Crystals of space group I4/mmm, with calculated volume per atom, formation energy and density

The table below lists volume per atom, formation energy and density for 16 crystals of space group I4/mmm, calculated with MACE-MPA-0 in MACE 0.3.16. Mean atomic masses follow from the formulas alone and are not part of the computed results.

```
crystal       volume per atom (Å³)  formation energy (eV/atom)  mean atomic mass (u)  density (g/cm³)
Ag5Au4                       17.98                     −0.0477                   147             13.6
Gd2BiO2                      21.17                     −2.7464                   111              8.7
Bi2SeO2                      19.06                     −1.1026                   106              9.2
Cd5Se4O                      21.98                     −0.5487                    89              6.8
Ba3Bi2O6                     19.96                     −2.1433                    84              7.0
SiPb2O4                      13.53                     −1.8076                    72              8.9
TiGe2                        16.50                     −0.2920                    64              6.5
CsMn2P2                      21.48                     −0.5391                    61              4.7
Ce2CuO4                      13.43                     −2.8363                    58              7.2
Ti3Cu4                       14.02                     −0.1277                    57              6.7
SrS2                         27.43                     −1.3032                    51              3.1
Zn3N2                        11.97                      0.2333                    45              6.2
CoNi2Si6                     13.25                     −0.4166                    38              4.8
ZrTiNb2O8                    10.59                     −2.8117                    38              5.9
Ca3Ru2O7                     12.60                     −2.0475                    36              4.8
Li2La2Si3O10                 10.69                     −2.8692                    32              4.9
```

As a tendency, the crystals whose volume per atom is larger also show a higher mean atomic mass. An exception is found in SrS2 and Ag5Au4: the volume per atom of SrS2 is larger (27.43 Å³ against 17.98 Å³), but its mean atomic mass of 51 u is lower than the 147 u of Ag5Au4. CsMn2P2 and Bi2SeO2 form a further pair that does not follow the tendency. For CsMn2P2 the volume per atom is 21.48 Å³ and for Bi2SeO2 it is 19.06 Å³, so the volume per atom of CsMn2P2 is larger. The mean atomic mass of CsMn2P2, 61 u, is still lower than that of Bi2SeO2, 106 u. Gd2BiO2 and CsMn2P2 have nearly the same volume per atom (21.17 Å³ and 21.48 Å³) but clearly different values of mean atomic mass (111 u and 61 u).